## Crystals of space group P4_2/mnm, calculated minimum direct gap, lattice parameter c and isotopically pure lattice thermal conductivity at 300 K

Values of minimum direct gap, lattice parameter c and isotopically pure lattice thermal conductivity at 300 K are given for 7 crystals of space group P4_2/mnm. All were obtained from r2SCAN calculations performed with VASP 6.6.1.

```
crystal,minimum direct gap (eV),c (Å),"lattice thermal conductivity at 300 K, single isotopes (W/(m K))"
MgTe,3.08,4.64,6
AlN,4.54,3.10,248
MgSe,3.29,4.26,11
AlP,2.21,3.89,54
AlAs,1.99,4.03,34
MgO,4.18,3.26,89
MgS,4.08,4.06,21
```

The order of the crystals by isotopically pure lattice thermal conductivity at 300 K is the exact reverse of their order by lattice parameter c, without exception. For the 4 crystals that contain magnesium, the isotopically pure lattice thermal conductivity at 300 K averages 32 W/(m K). The remaining crystals average 112 W/(m K). Of the crystals listed, AlN has the highest isotopically pure lattice thermal conductivity at 300 K (248 W/(m K)) and MgTe the lowest (6 W/(m K)).